In this section I turn to 9 crystals of space group Imm2. Their density and mean nearest-neighbour distance, as listed below, come from calculations with PET-MAD-S 1.6 that I carried out in UPET. The mean atomic mass is derived from the formula of each crystal and not from the calculations.

| crystal | density (g/cm³) | mean atomic mass (u) | mean nearest-neighbour distance (Å) |
|---|---|---|---|
| Sc2GeTe2S2 | 4.53 | 69 | 2.57 |
| CaZrSi2Ge2 | 4.61 | 55 | 2.57 |
| HfReTe2S2 | 7.70 | 114 | 2.53 |
| AlGa2In2As5 | 5.12 | 77 | 2.50 |
| MgCd2SeS2 | 4.25 | 65 | 2.50 |
| Zn5Te2Se3 | 5.46 | 82 | 2.49 |
| GeSnPb2C2 | 8.04 | 105 | 2.31 |
| WMo3N2 | 11.39 | 83 | 2.10 |
| NaNO2 | 2.20 | 17 | 1.55 |

Looking down the table, I see that the crystals with a higher density mostly show a higher mean atomic mass too. I note an exception in WMo3N2 and HfReTe2S2. Although WMo3N2 has a higher density (11.39 g/cm³) than HfReTe2S2 (7.70 g/cm³), its mean atomic mass of 83 u is lower than the 114 u found for HfReTe2S2. Although its atoms are heavier, HfReTe2S2 is the less dense of the two because they take up more room, with a volume per atom of 24.593 Å³ against 12.137 Å³ for WMo3N2. The highest density in the table belongs to WMo3N2 and the lowest to NaNO2.